**Calculated effective electron mass and band gap of crystals of three elements**

The table below collects the effective electron mass and band gap for 11 crystals of three elements. Every value comes from an LDA calculation carried out in VASP. The crystal structures used here had already been relaxed with HSE06 before these calculations were run.

```
crystal	structure	electron mass (mₑ)	band gap (eV)
MgPb2S3	Immm	0.235	0.5
LuGaO3	R-3c	0.380	3.8
SnSiO4	F-43m	0.503	3.0
LaTaO4	Pbca	0.508	2.5
Y2C3N6	C2/m	0.782	2.3
KNbO3	R3m	0.851	2.5
TaGaO4	P2/c	0.907	3.5
RbNbO3	R3m	1.329	2.8
Li2MoO4	spinel	2.195	4.1
TiSiO4	P6_3mc	2.695	4.1
TiSiO4	F-43m	3.436	4.1
```

Looking at the effective electron mass and the band gap side by side, the two tend to increase together: a larger effective electron mass mostly comes with a larger band gap. One departure from this trend is KNbO3: its effective electron mass of 0.851 mₑ is larger than that of LuGaO3 (0.380 mₑ), yet its band gap, 2.5 eV, is smaller than the 3.8 eV of LuGaO3. For the 3 crystals that contain silicon, the mean band gap comes to 3.7 eV, against 2.8 eV for the other entries.